Lattice parameter a and band gap for a set of crystals with the fluorite structure that contain bromine

The following 10 crystals with the fluorite structure that contain bromine are listed with their lattice parameter a and band gap, as calculated with PBEsol in the program VASP 6.6.1. The mean atomic mass requires no calculation beyond the formula, so it is not a computed result.

```
crystal   a (Å)  band gap (eV)  mean atomic mass (u)
ScBr2    6.6697            0.0                  68.3
ZrBr2    6.5965            0.0                  83.7
LuBr2    6.7850            0.0                 111.6
HfBr2    6.5136            0.0                 112.8
CdBr2    6.8712            0.2                  90.7
TiBr2    6.5179            0.7                  69.2
PbBr2    7.2717            2.6                 122.3
CaBr2    7.0465            3.7                  66.6
SrBr2    7.3112            4.1                  82.5
BaBr2    7.5961            4.6                  99.0
```

As a rule, the crystals with the larger band gap are also those whose lattice parameter a is larger. The trend does not hold everywhere. Compared with LuBr2, TiBr2 has a larger band gap (0.7 eV against 0.0 eV), but its lattice parameter a is smaller (6.5179 Å against 6.7850 Å). Along TiBr2 6.5179 Å, ZrBr2 6.5965 Å, HfBr2 6.5136 Å, one element changes down a single group, and the lattice parameter a goes up and down rather than in one direction. Of the crystals in the table, BaBr2 has the largest lattice parameter a at 7.5961 Å, and HfBr2 has the smallest, at 6.5136 Å.